Point defects in crystals that contain silicon: distance to the site's neighbours and change in volume per atom

Here we give the distance to the site's neighbours and change in volume per atom of 19 point defects in crystals that contain silicon. The values come from MACE-MPA-0 calculations in MACE 0.3.16.

| crystal | crystal structure | defect | mean distance to neighbours (Å) | change in volume (%) |
|---|---|---|---|---|
| Co4Si3Ge | R3 | Zn-doped, cell of 32 atoms | 2.617 | 1.63 |
| Mg2ZnSi2GeP6 | Cm | 16.7% S | 2.413 | 1.21 |
| Si4PbC5 | R3m | N-doped, cell of 30 atoms | 1.789 | −0.41 |
| LaAlSi | I4_1md | Zn-doped, cell of 30 atoms | 2.479 | 0.66 |
| Ti3WSi8 | Amm2 | Ge-doped, cell of 36 atoms | 2.534 | 0.59 |
| Si3Ge3Sn2 | Cm | Al-doped, cell of 32 atoms | 2.513 | −1.01 |
| Si3PbC4 | P3m1 | Bi-doped, cell of 32 atoms | 2.230 | 3.81 |
| Ni4Si3Ge | R3 | Fe-doped, cell of 32 atoms | 2.573 | −0.57 |
| Si3Ge | R3m | P-doped, +4.5% biaxial strain in the (0001) plane, cell of 28 atoms | 2.451 | −0.67 |
| SiGe5N8 | I-4 | 12.5% S | 2.228 | 9.45 |
| HfSiGe2O8 | Cmmm | 6.25% N | 1.948 | 1.46 |
| Si3Bi2O9 | P6_3/m | H-doped, cell of 28 atoms | 1.656 | −0.61 |
| Si2PbN4 | I-42d | Sb-doped, cell of 28 atoms | 2.021 | −0.79 |
| SiSn | R3m | As-doped, cell of 32 atoms | 2.703 | −1.14 |
| AlSi2O6 | C222 | Ge-doped, cell of 36 atoms | 1.744 | −0.47 |
| TiSi2O6 | C222 | Yb-doped, cell of 36 atoms | 2.171 | 3.35 |
| SiPbB2O6 | R-3 | Sb-doped, cell of 40 atoms | 2.480 | −2.36 |
| ZrTiCoSi2 | I-4m2 | Hf-doped, cell of 25 atoms | 3.077 | −0.21 |
| TaWMo2Si8 | Pmmm | 6.25% In | 2.714 | 2.23 |

No clear pattern connects the distance to the site's neighbours with the change in volume per atom in this table. The change in volume per atom ranges from −2.36 % for Sb-doped SiPbB2O6 to 9.45 % for SiGe5N8 with 12.5% S.